# Computed values of maximum atomic spin moment and gap between filled and empty levels for point defects in crystals that contain tungsten

The table below lists the maximum atomic spin moment and gap between filled and empty levels of 13 point defects in crystals that contain tungsten, calculated with HSE06 in VASP. The geometries were not relaxed in these calculations but taken from an earlier relaxation with PBEsol.

```
crystal    crystal structure                                                             defect  max. spin moment of an atom (μB)  gap between filled and empty levels (eV)
WS2                        –                                                     14.3% V, sheet                               0.7                                     0.351
WMo2Se6                    –  Mo-on-Se antisite (next to 2 Mo and 1 W), sheet, cell of 27 atoms                               2.0                                     1.306
HfWO5                   Pmm2                                                               5% N                               0.2                                     0.000
WSeS                       –                           W-on-S antisite, sheet, cell of 36 atoms                               1.5                                     1.145
WMoS4                      –                                                      25% Ga, sheet                               0.5                                     0.652
W2MoSe3S3                  –                                                     11.1% P, sheet                               0.1                                     0.556
WO3                   P2_1/c                          O vacancy (site 1 of 6), cell of 31 atoms                               0.0                                     0.000
Na2WO4                spinel                                        W vacancy, cell of 55 atoms                               1.3                                     3.352
W3MoO12                   P4                                                            8.33% N                               0.6                                     0.623
WMoO6                   P4mm                                          N-doped, cell of 32 atoms                               0.5                                     0.000
NiWO4                   P2/c                                         Fe-doped, cell of 24 atoms                               3.6                                     1.181
WPCl                       –                          P-on-Cl antisite, sheet, cell of 36 atoms                               0.2                                     0.529
WTe2                       –                          W-on-Te antisite, sheet, cell of 36 atoms                               1.1                                     0.379
```

The largest maximum atomic spin moment in the table belongs to Fe-doped NiWO4, at 3.6 μB. The smallest belongs to the O vacancy in WO3, at 0.0 μB. On the whole, the gap between filled and empty levels is larger where the maximum atomic spin moment is larger, though the tendency is not strict. N-doped WMoO6 and W2MoSe3S3 with 11.1% P run against this tendency. N-doped WMoO6 has the larger maximum atomic spin moment of the two (0.5 μB against 0.1 μB), yet its gap between filled and empty levels is smaller (0.000 eV against 0.556 eV). Another exception concerns the W-on-Te antisite in WTe2 and WMoS4 with 25% Ga. Of the two, the W-on-Te antisite in WTe2 has the larger maximum atomic spin moment, 1.1 μB as opposed to 0.5 μB. Its gap between filled and empty levels, however, is smaller than that of WMoS4 with 25% Ga, at 0.379 eV against 0.652 eV.